## Crystals of space group I4/mmm: density, formation energy and Fermi velocity

For 10 crystals of space group I4/mmm, the density, formation energy and Fermi velocity were calculated at the LDA level using GPAW. The results are collected in the following table. The mean atomic mass is not a result of the calculations. It follows directly from the chemical formula.

```json
[
  {"crystal": "NbAl3", "density (g/cm³)": 4.714, "formation energy (eV/atom)": -0.435, "mean atomic mass (u)": 43, "mean Fermi velocity (×10⁵ m/s)": 2.96},
  {"crystal": "TaSi2", "density (g/cm³)": 9.252, "formation energy (eV/atom)": -0.482, "mean atomic mass (u)": 79, "mean Fermi velocity (×10⁵ m/s)": 7.63},
  {"crystal": "NiCu3", "density (g/cm³)": 9.730, "formation energy (eV/atom)": 0.010, "mean atomic mass (u)": 62, "mean Fermi velocity (×10⁵ m/s)": 5.74},
  {"crystal": "WP2", "density (g/cm³)": 10.283, "formation energy (eV/atom)": -0.135, "mean atomic mass (u)": 82, "mean Fermi velocity (×10⁵ m/s)": 6.94},
  {"crystal": "HgSe", "density (g/cm³)": 10.373, "formation energy (eV/atom)": -0.073, "mean atomic mass (u)": 140, "mean Fermi velocity (×10⁵ m/s)": 7.57},
  {"crystal": "AuSn2", "density (g/cm³)": 10.782, "formation energy (eV/atom)": -0.089, "mean atomic mass (u)": 145, "mean Fermi velocity (×10⁵ m/s)": 9.82},
  {"crystal": "WGe2", "density (g/cm³)": 12.468, "formation energy (eV/atom)": -0.041, "mean atomic mass (u)": 110, "mean Fermi velocity (×10⁵ m/s)": 4.71},
  {"crystal": "Hf2Cu", "density (g/cm³)": 13.291, "formation energy (eV/atom)": -0.166, "mean atomic mass (u)": 140, "mean Fermi velocity (×10⁵ m/s)": 4.42},
  {"crystal": "Ta2V", "density (g/cm³)": 14.568, "formation energy (eV/atom)": 0.029, "mean atomic mass (u)": 138, "mean Fermi velocity (×10⁵ m/s)": 4.15},
  {"crystal": "Hf2Hg", "density (g/cm³)": 15.105, "formation energy (eV/atom)": -0.219, "mean atomic mass (u)": 186, "mean Fermi velocity (×10⁵ m/s)": 3.58}
]
```

In general, the higher the density, the higher the mean atomic mass, although the trend is not strict. The trend does not hold for every pair. Ta2V has the higher density (14.568 g/cm³ against 10.782 g/cm³), yet its mean atomic mass is lower than that of AuSn2 (138 u against 145 u).

The heavier atoms of AuSn2 would raise its density, but its volume per atom of 22.30 Å³, compared with 15.69 Å³ for Ta2V, lowers it by more. Hence AuSn2 is the less dense of the two. A further exception is WGe2. Its density is higher than that of HgSe (12.468 g/cm³ against 10.373 g/cm³), yet its mean atomic mass is lower (110 u against 140 u). HgSe is less dense than WGe2 even though its atoms are heavier. The reason is the volume per atom, 22.38 Å³ for HgSe and 14.61 Å³ for WGe2. Since density is mass over volume per atom, the larger volume decides the comparison.

It is known that LDA usually underestimates volumes slightly. The densities are then slightly too high.